The density of states near the Fermi level, distance to the site's neighbours and substitution energy of point defects in crystals that contain nitrogen

For 10 point defects in crystals that contain nitrogen, the table gives the density of states near the Fermi level, distance to the site's neighbours and substitution energy as PBEsol calculations in the unnamed code yield them.

| crystal | crystal structure | defect | DOS within 0.4 eV of the Fermi level (states/eV per atom) | mean distance to neighbours (Å) | substitution energy (eV) |
|---|---|---|---|---|---|
| CrMoCN | P-6m2 | B-doped, cell of 32 atoms | 0.39 | 2.132 | 0.258 |
| ZrN | rock salt | P-doped, cell of 32 atoms | 0.32 | 2.432 | 3.254 |
| MoN | P6_3/mmc | Rh-doped, cell of 32 atoms | 0.43 | 2.273 | 2.133 |
| WMoN2 | P3m1 | O-doped, cell of 32 atoms | 0.38 | 2.237 | −0.807 |
| TiMo3N4 | P-6m2 | Sb-doped, cell of 32 atoms | 0.42 | 2.371 | 4.875 |
| Zr2TiN3 | P-3m1 | Ta-doped, cell of 24 atoms | 0.35 | 2.201 | 1.515 |
| NbN | NiAs type | Al-doped, cell of 36 atoms | 0.25 | 2.152 | 1.920 |
| WN | WC type | Al-doped, cell of 36 atoms | 0.48 | 2.126 | −1.651 |
| Ta5NbN6 | Cm | Zr-doped, cell of 24 atoms | 0.10 | 2.209 | −1.173 |
| TaMoN2 | P-6 | In-doped, cell of 36 atoms | 0.43 | 2.238 | 2.359 |

The substitution energy and the distance to the site's neighbours mostly rise together in this table. One exception involves Al-doped NbN and O-doped WMoN2. Although Al-doped NbN has the higher substitution energy, with 1.920 eV against −0.807 eV, its distance to the site's neighbours of 2.152 Å is smaller than that of O-doped WMoN2, 2.237 Å. Of all entries, Sb-doped TiMo3N4 shows the highest substitution energy (4.875 eV), while Al-doped WN shows the lowest (−1.651 eV). These energies describe neutral defects, for atoms exchanged with the pure elements.